The following table summarizes calculated mean nearest-neighbour distance, bulk modulus and density for 8 crystals that contain palladium. The calculations employed r2SCAN+rVV10 as implemented in the unnamed code.

| crystal | mean nearest-neighbour distance (Å) | bulk modulus (GPa) | density (g/cm³) |
|---|---|---|---|
| ZrPdS4 (P2/m) | 2.4512 | 38.0 | 4.38 |
| HfPdS4 (P2/m) | 2.4433 | 38.9 | 5.59 |
| CaPd5Se (P4/mmm) | 2.6256 | 127.3 | 9.17 |
| CaPd5 (P6/mmm) | 2.7165 | 135.9 | 8.97 |
| LaPd5 (P6/mmm) | 2.7422 | 147.1 | 10.22 |
| Au3Pd (Cu3Au type) | 2.8607 | 173.0 | 17.49 |
| AuPd (P4/mmm) | 2.8130 | 183.1 | 15.84 |
| AuPd3 (Cu3Au type) | 2.7873 | 189.0 | 13.99 |

Crystals with a larger mean nearest-neighbour distance tend to have a higher density. One departure from the trend concerns ZrPdS4 and HfPdS4: the mean nearest-neighbour distance of ZrPdS4 is larger (2.4512 Å versus 2.4433 Å), yet its density (4.38 g/cm³) is lower than that of HfPdS4 (5.59 g/cm³). Crystals that contain gold, 3 in number, show a mean density of 15.77 g/cm³, whereas the others show a mean of 7.67 g/cm³. Among the crystals considered, Au3Pd has the highest density (17.49 g/cm³), while ZrPdS4 has the lowest (4.38 g/cm³).